## On the effective electron mass and band gap of crystals that contain phosphorus

For 8 crystals that contain phosphorus, the table gives the effective electron mass and band gap as calculated with LDA in SIESTA 5.4.2.

| crystal | structure | electron mass (mₑ) | band gap (eV) |
|---|---|---|---|
| Al3In3As5P | P3m1 | 0.06 | 0.66 |
| Al2GaIn5As2P6 | Cm | 0.07 | 0.61 |
| AlGa4Sb2As2P | Cm | 0.05 | 0.51 |
| IrP2 | P2_1/c | 0.91 | 0.77 |
| Ga2In3As2P3 | Imm2 | 0.04 | 0.50 |
| AlGa2As2P | I-4m2 | 0.09 | 1.40 |
| SiPN3 | Amm2 | 0.50 | 0.95 |
| Al3In2AsP4 | R3m | 0.34 | 1.26 |

The band gap and the effective electron mass mostly rise together: crystals with a larger band gap usually show a larger effective electron mass. The tendency does not hold for AlGa2As2P and IrP2. Although AlGa2As2P has a larger band gap (1.40 eV, compared with 0.77 eV), its effective electron mass is smaller: 0.09 mₑ against 0.91 mₑ. With 1.40 eV, AlGa2As2P has the largest band gap of all, while the band gap of Ga2In3As2P3, 0.50 eV, is the smallest in the table.